Maximum gap near the Fermi level and maximum shift of a host atom of point defects in crystals that contain phosphorus from calculation

We report the maximum gap near the Fermi level and maximum shift of a host atom of 14 point defects in crystals that contain phosphorus. Each value was calculated with r2SCAN, as implemented in VASP 6.6.1.

| crystal | crystal structure | defect | max. gap near the Fermi level (eV) | max. shift of a host atom (Å) |
|---|---|---|---|---|
| Cs3P2Cl9 | P-3m1 | Cs vacancy (site 2 of 2), cell of 27 atoms | 2.019 | 0.172 |
| LiZnP | half-Heusler | Li vacancy, cell of 23 atoms | 1.624 | 0.061 |
| Al3AsP2 | P3m1 | Al-on-P antisite (site 2 of 2), cell of 24 atoms | 0.281 | 0.220 |
| AlGaInSb2P | C222_1 | Ga vacancy, cell of 23 atoms | 0.395 | 0.341 |
| AlInAsP | R3m | Al-on-As antisite (next to 3 Al and 1 In), cell of 32 atoms | 0.542 | 0.104 |
| Al6SbAs4P | C222 | Sb interstitial, cell of 25 atoms | 0.219 | 1.479 |
| Mg3P2 | P-3m1 | O interstitial, cell of 31 atoms | 1.691 | 0.579 |
| Al4AsP3 | Cm | As-on-Al antisite (site 1 of 4), cell of 48 atoms | 0.873 | 0.176 |
| Ga2AsP | R3m | P vacancy, cell of 27 atoms | 0.940 | 0.636 |
| AlIn2SbP2 | Imm2 | In-on-Al antisite, cell of 30 atoms | 0.683 | 0.156 |
| AlP | wurtzite | P-on-Al antisite, cell of 36 atoms | 0.792 | 0.056 |
| AlGaIn2P4 | P3m1 | Al-on-In antisite (site 1 of 2), cell of 32 atoms | 1.295 | 0.148 |
| AlIn4AsP4 | R3m | Al-on-P antisite (site 1 of 4), cell of 30 atoms | 0.673 | 0.150 |
| PtP2 | Pa-3 | Pt vacancy, cell of 23 atoms | 0.488 | 0.057 |

Values of the maximum gap near the Fermi level lie between 0.219 eV, for the Sb interstitial in Al6SbAs4P, and 2.019 eV, for the Cs vacancy in Cs3P2Cl9. Across these crystals, the maximum shift of a host atom does not follow the maximum gap near the Fermi level in any clear way. Crystals that contain aluminium, 9 in number, have a mean maximum gap near the Fermi level of 0.639 eV, whereas the others have one of 1.352 eV.